**Crystals that contain indium: elastic constant C33, Debye temperature and minimum direct gap**

For each of 6 crystals that contain indium, the table shows the elastic constant C33, Debye temperature and minimum direct gap. These are calculated values (PBEsol, CP2K).

```
crystal	C33 (GPa)	elastic Debye temperature (K)	minimum direct gap (eV)
YInN2 (P3m1)	103.8	321.00	0.7
ScInN2 (P3m1)	161.0	406.80	1.4
Al2GaInS6 (P-3m1)	168.4	361.28	0.9
ScInO3 (P3m1)	174.6	381.72	2.0
ScInN2 (P4/mmm)	308.2	618.68	0.8
Al2InN3 (P3m1)	369.0	600.93	1.1
```

ScInN2 (P4/mmm) has the highest Debye temperature in the table, at 618.68 K. YInN2 has the lowest Debye temperature, at 321.00 K. As a rule, a higher Debye temperature comes with a higher elastic constant C33 here, with some exceptions. ScInN2 (P3m1) and Al2GaInS6 go against this. ScInN2 (P3m1) has the higher Debye temperature (406.80 K against 361.28 K), yet its elastic constant C33 is lower (161.0 GPa against 168.4 GPa).